Mean nearest-neighbour distance, formation energy and density across crystals that contain bismuth

Here are calculated mean nearest-neighbour distance, formation energy and density for 8 crystals that contain bismuth. The calculations were done with SevenNet-l3i5 in SevenNet 0.13.0.

```
crystal              mean nearest-neighbour distance (Å)  formation energy (eV/atom)  density (g/cm³)
LaAl2BiO6 (Fm-3m)                                   2.06                     −2.6612            7.516
TaPb2BiO6 (Amm2)                                    2.07                     −1.6964            8.316
ScBiO3 (Cm)                                         2.12                     −2.2903            6.978
Sr2RuBiO6 (P4/mmm)                                  2.20                     −1.6588            6.573
ZnPd6BBi (P-6)                                      2.46                     −0.2821           11.161
Ga2BiSe4 (P4/nnc)                                   2.53                     −0.5423            5.439
Ni6Bi5Sb (R32)                                      2.64                     −0.0753           10.850
Al2GaCd3Bi3Te3 (Cm)                                 2.78                     −0.2049            5.819
```

Where the formation energy is higher, the mean nearest-neighbour distance is usually larger too. One case against the trend: for TaPb2BiO6 the formation energy is −1.6964 eV/atom and the mean nearest-neighbour distance is 2.07 Å, for ScBiO3 the formation energy is −2.2903 eV/atom and the mean nearest-neighbour distance is 2.12 Å. The higher formation energy here comes with the smaller mean nearest-neighbour distance. The highest formation energy in the table belongs to Ni6Bi5Sb (−0.0753 eV/atom), the lowest to LaAl2BiO6 (−2.6612 eV/atom). For the crystals that contain oxygen, 4 in all, the formation energy averages −2.0767 eV/atom. For the remaining ones it averages −0.2762 eV/atom.